Calculated elastic constant C12, shear modulus and elastic constant C44 are given below for 10 crystals that contain lead. All values were obtained with MACE-MPA-0 using MACE 0.3.16.

```
crystal    structure  C12 (GPa)  shear modulus (GPa)  C44 (GPa)
CaHf2PbO6     P4/mmm       92.9                 83.5       62.6
Si9Pb          I-4m2       31.7                 32.8       36.4
Si4Pb          I-4m2       33.8                 25.9       28.5
Hf2SnPbO6     P4/mmm       95.8                 77.3       58.9
SiPb6O8        F-43m       24.5                 17.0       21.5
ZnPbAsP         P3m1       37.8                 13.7        6.5
Si3Pb3N8         P-6       49.1                 34.1       31.1
SrGe2PbO6     P4/mmm       51.8                 99.7      138.6
NaPbO2        P4/mmm       55.6                 48.5       44.9
La2TiPbO6        R-3      116.5                 39.2       30.3
```

Of the crystals listed, La2TiPbO6 has the highest elastic constant C12 (116.5 GPa) and SiPb6O8 the lowest (24.5 GPa). There is a broad tendency for the shear modulus and the elastic constant C12 to rise together, with some exceptions. SrGe2PbO6 and La2TiPbO6 run against this trend. The shear modulus of SrGe2PbO6 is higher (99.7 GPa versus 39.2 GPa), while its elastic constant C12 is lower (51.8 GPa versus 116.5 GPa). Comparing Si9Pb with ZnPbAsP gives a further exception. Although the shear modulus is higher for Si9Pb (32.8 GPa) than for ZnPbAsP (13.7 GPa), the elastic constant C12 of Si9Pb (31.7 GPa) is lower than that of ZnPbAsP (37.8 GPa). Among the 4 crystals that contain silicon, the elastic constant C12 averages 34.8 GPa. Among the remaining crystals it averages 75.1 GPa.